Below are calculated values for 11 crystals of space group I4/mmm that contain silicon. The table gives the densities of states near the Fermi level, computed with LDA in GPAW. Relaxation of the structures was done earlier, with PBE. The calculations do not give the mean atomic mass. It is derived from the formula of each crystal.

| crystal | DOS within 0.2 eV of the Fermi level (states/eV per atom) | mean atomic mass (u) |
|---|---|---|
| LuOs2Si2 | 0.594 | 122 |
| LaOs2Si2 | 0.508 | 115 |
| YOs2Si2 | 0.585 | 105 |
| HfMo2Si2 | 0.960 | 85 |
| WSi2 | 0.093 | 80 |
| HfCo2Si2 | 0.537 | 71 |
| HfNi2Si2 | 0.524 | 70 |
| BaSi2 | 0.396 | 64 |
| CaPd2Si2 | 0.554 | 62 |
| LaFe2Si2 | 0.689 | 61 |
| Co2NiSi6 | 0.258 | 38 |

The data give no clear trend between the mean atomic mass and the density of states near the Fermi level.